Below are 12 films with (100) faces with their band gap, electron affinity and mean nearest-neighbour distance, as calculated using VASP 6.6.1 with PBE.

```json
[
  {"crystal": "Ga2SbAsP2(100)", "crystal structure": "Imm2", "film": "5.9 Å", "band gap (eV)": 0.312, "electron affinity (eV)": 4.8, "mean nearest-neighbour distance (Å)": 2.49},
  {"crystal": "NaCuO2(100)", "crystal structure": "C2/m", "film": "11.5 Å", "band gap (eV)": 0.352, "electron affinity (eV)": 5.2, "mean nearest-neighbour distance (Å)": 1.98},
  {"crystal": "Sc2Al3GaN6(100)", "crystal structure": "C2/m", "film": "9.1 Å", "band gap (eV)": 0.827, "electron affinity (eV)": 3.0, "mean nearest-neighbour distance (Å)": 1.97},
  {"crystal": "GaIn4As5(100)", "crystal structure": "Imm2", "film": "8.6 Å", "band gap (eV)": 0.835, "electron affinity (eV)": 4.1, "mean nearest-neighbour distance (Å)": 2.59},
  {"crystal": "MgHg2Te2Se(100)", "crystal structure": "I-4m2", "film": "4.6 Å", "band gap (eV)": 1.221, "electron affinity (eV)": 4.2, "mean nearest-neighbour distance (Å)": 2.71},
  {"crystal": "Cd5Te2S3(100)", "crystal structure": "I-4m2", "film": "4.4 Å", "band gap (eV)": 1.386, "electron affinity (eV)": 3.9, "mean nearest-neighbour distance (Å)": 2.58},
  {"crystal": "MgZnO2(100)", "crystal structure": "Pmn2_1", "film": "8.3 Å", "band gap (eV)": 2.118, "electron affinity (eV)": 3.6, "mean nearest-neighbour distance (Å)": 1.94},
  {"crystal": "Mg3ZnO4(100)", "crystal structure": "I4/mmm", "film": "4.3 Å", "band gap (eV)": 2.242, "electron affinity (eV)": 2.7, "mean nearest-neighbour distance (Å)": 2.12},
  {"crystal": "Zn4CdTe4S(100)", "crystal structure": "Imm2", "film": "4.3 Å", "band gap (eV)": 2.289, "electron affinity (eV)": 3.2, "mean nearest-neighbour distance (Å)": 2.50},
  {"crystal": "Zn4CdSe4S(100)", "crystal structure": "Imm2", "film": "4.1 Å", "band gap (eV)": 2.320, "electron affinity (eV)": 3.5, "mean nearest-neighbour distance (Å)": 2.38},
  {"crystal": "ZrSiO4(100)", "crystal structure": "I-4m2", "film": "3.8 Å", "band gap (eV)": 3.692, "electron affinity (eV)": 3.6, "mean nearest-neighbour distance (Å)": 1.78},
  {"crystal": "CsLiBr2(100)", "crystal structure": "P4/nmm", "film": "13.1 Å", "band gap (eV)": 4.198, "electron affinity (eV)": 1.7, "mean nearest-neighbour distance (Å)": 2.82}
]
```

- By and large, electron affinity decreases as band gap increases across these crystals.
- Compare MgZnO2(100) with Sc2Al3GaN6(100). The band gap of MgZnO2(100) is larger (2.118 eV against 0.827 eV), yet its electron affinity (3.6 eV) is larger than that of Sc2Al3GaN6(100) (3.0 eV).
- Averaged over the 3 crystals that contain gallium, the band gap is 0.658 eV, against 2.202 eV for the rest.
- Band gap ranges from 0.312 eV for Ga2SbAsP2(100) up to 4.198 eV for CsLiBr2(100).